The table below lists the Poisson's ratio, transverse speed of sound and longitudinal speed of sound of 9 crystals of space group Cmmm that contain nickel, all of which were calculated with PET-OMat-S in UPET.

| crystal | Poisson's ratio | transverse speed of sound (km/s) | longitudinal speed of sound (km/s) |
|---|---|---|---|
| Co2NiRuSi8 | 0.374 | 2.9 | 6.5 |
| ZrTiNi8As4 | 0.342 | 2.7 | 5.5 |
| YNiPt4 | 0.330 | 2.1 | 4.2 |
| MgNiF4 | 0.318 | 3.3 | 6.3 |
| In3Ni2Pd | 0.313 | 2.3 | 4.4 |
| MnNi2Pt | 0.304 | 2.6 | 5.0 |
| GdCo2Ni3 | 0.299 | 2.6 | 4.9 |
| NiPtRu2 | 0.286 | 3.0 | 5.5 |
| Al6NiRh2Ru3 | 0.268 | 3.7 | 6.5 |

- The longitudinal speed of sound and the transverse speed of sound broadly rise together: crystals whose longitudinal speed of sound is higher usually also have a higher transverse speed of sound.
- An exception to the trend appears when Co2NiRuSi8 is compared with MgNiF4. The longitudinal speed of sound of Co2NiRuSi8, 6.5 km/s, is higher than that of MgNiF4, 6.3 km/s, and still its transverse speed of sound is lower, 2.9 km/s against 3.3 km/s.
- The 3 crystals that contain ruthenium have a mean longitudinal speed of sound of 6.2 km/s, while the remaining crystals average 5.0 km/s.

The calculations leave open whether each crystal can be made in practice, and some of them exist only on paper.